## Point defects in crystals that contain germanium: calculated change in volume per atom, density of states near the Fermi level and distance to the site's neighbours

The following table gives calculated change in volume per atom, density of states near the Fermi level and distance to the site's neighbours for 8 point defects in crystals that contain germanium. The calculations used r2SCAN and were carried out in the unnamed code.

| crystal | crystal structure | defect | change in volume (%) | DOS within 0.4 eV of the Fermi level (states/eV per atom) | mean distance to neighbours (Å) |
|---|---|---|---|---|---|
| Ge3C | R3m | 2.78% P | -0.366 | 0.14 | 1.896 |
| SiGeSn | P3m1 | Al-doped, cell of 24 atoms | -1.948 | 0.14 | 2.458 |
| Si3Ge2Sn2C3 | R3m | 12.5% In | 1.057 | 0.09 | 2.462 |
| NiPdGe | P4/nmm | As-doped, cell of 24 atoms | 0.516 | 0.31 | 2.512 |
| Si2GeSn2 | Imm2 | 12.5% As | 1.247 | 0.14 | 2.536 |
| GeSn | Imm2 | 20% As | 2.147 | 0.26 | 2.695 |
| TiVSiGe | Pmm2 | 12.5% In | 2.061 | 0.61 | 2.822 |
| ThGe2 | Cmmm | 25% Ba | 6.327 | 0.42 | 3.359 |

Sorting by distance to the site's neighbours and by change in volume per atom gives broadly similar orders, since crystals with a larger distance to the site's neighbours tend to have a larger change in volume per atom. Al-doped SiGeSn and Ge3C with 2.78% P go against this tendency. The distance to the site's neighbours of Al-doped SiGeSn (2.458 Å) is larger than that of Ge3C with 2.78% P (1.896 Å), yet its change in volume per atom (-1.948 %) is smaller than the change in volume per atom of Ge3C with 2.78% P (-0.366 %). The change in volume per atom spans a range from -1.948 % for Al-doped SiGeSn up to 6.327 % for ThGe2 with 25% Ba.